### Overview of crystals of space group F-43m that contain sulfur with calculated density and volume per atom

This table gives calculated values, not measured ones: the density and volume per atom of 16 crystals of space group F-43m that contain sulfur, obtained with PBE in VASP 6.6.1. The mean atomic mass column derives from the formula of each crystal, not from the calculations.

| crystal | density (g/cm³) | mean atomic mass (u) | volume per atom (Å³) |
|---|---|---|---|
| Hg2S | 5.9 | 144 | 40.8 |
| BeCd3S4 | 2.8 | 59 | 34.6 |
| Ga2TeS5 | 2.6 | 53 | 33.8 |
| La2AgS4 | 3.8 | 73 | 31.9 |
| MgBPS4 | 1.6 | 28 | 28.8 |
| As5S | 5.6 | 68 | 20.1 |
| Ge5S | 5.5 | 66 | 19.9 |
| ZnS7 | 3.1 | 36 | 19.6 |
| MnSnS4 | 4.3 | 50 | 19.3 |
| NbInS4 | 5.0 | 56 | 18.4 |
| TiTeS4 | 4.7 | 51 | 18.1 |
| InReS4 | 6.9 | 72 | 17.3 |
| WTeS4 | 7.1 | 73 | 17.2 |
| HfSeS4 | 6.2 | 64 | 17.1 |
| TaPtS4 | 8.8 | 84 | 15.8 |
| IrReS4 | 9.5 | 84 | 14.7 |

IrReS4 marks the lower end of the volume per atom values with 14.7 Å³, and Hg2S the upper end with 40.8 Å³. Ranking the crystals by volume per atom and by density gives broadly opposite orders, with a larger volume per atom usually meaning a lower density. The tendency does not hold between Hg2S and ZnS7: the volume per atom is 40.8 Å³ for Hg2S and 19.6 Å³ for ZnS7, but the density is 5.9 g/cm³ for Hg2S and 3.1 g/cm³ for ZnS7, so Hg2S has the higher density. Although Hg2S takes up more room per atom than ZnS7, it has the higher density. The reason is the mean atomic mass: 144 u for Hg2S against 36 u for ZnS7. The heavier atoms more than offset the larger volume.